For 9 crystals that contain copper, the elastic constant C12 and Debye temperature given below were calculated with PBE using SIESTA.

```
crystal            C12 (GPa)  elastic Debye temperature (K)
CuH (wurtzite)         87.25                          381.2
CdCuO2 (P4/mmm)       166.71                          374.2
In3CoCu (P3m1)         70.76                          281.2
SrCuO2 (P4/mmm)       113.78                          477.1
CaCu5 (P6/mmm)         60.99                          339.9
ZrAl2Cu (P4/nmm)       70.40                          444.7
CaCuO2 (P4/mmm)       145.47                          542.8
GaCuO2 (P6_3/mmc)      81.53                          442.8
ZrCu2Hg (Heusler)     114.84                          312.7
```

The table shows no clear relation between Debye temperature and elastic constant C12. The Debye temperature of CuH (381.2 K) is close to that of CdCuO2 (374.2 K), while the elastic constant C12 is 87.25 GPa and 166.71 GPa respectively.